I used VASP with r2SCAN to calculate the maximum atomic spin moments for 9 crystals with the spinel structure. The table gives the values I obtained. All structures were taken from an earlier relaxation with PBE+U. I added the mean atomic mass for comparison. It is taken from the formula and is not an output of the calculations.

| crystal | max. spin moment of an atom (μB) | mean atomic mass (u) |
|---|---|---|
| Ni2CuO4 | 1.0 | 35.0 |
| AlNi2O4 | 1.4 | 29.8 |
| Al2CoO4 | 2.6 | 25.3 |
| Ga2CoO4 | 2.7 | 37.5 |
| In2CoO4 | 2.7 | 50.4 |
| Cr2CuO4 | 2.8 | 33.1 |
| Fe2RhO4 | 4.0 | 39.8 |
| MnSn2O4 | 4.5 | 50.9 |
| MnIn2O4 | 4.5 | 49.8 |

As far as I can see, the maximum atomic spin moment tends to be larger where the mean atomic mass is higher, with some exceptions. I noticed at least one case that does not fit. With 35.0 u, the mean atomic mass of Ni2CuO4 is higher than the 25.3 u of Al2CoO4, but the maximum atomic spin moment of Ni2CuO4 is smaller, at 1.0 μB against 2.6 μB. In2CoO4 and MnSn2O4 have nearly the same mean atomic mass (50.4 u and 50.9 u), but their maximum atomic spin moments are clearly different, at 2.7 μB and 4.5 μB.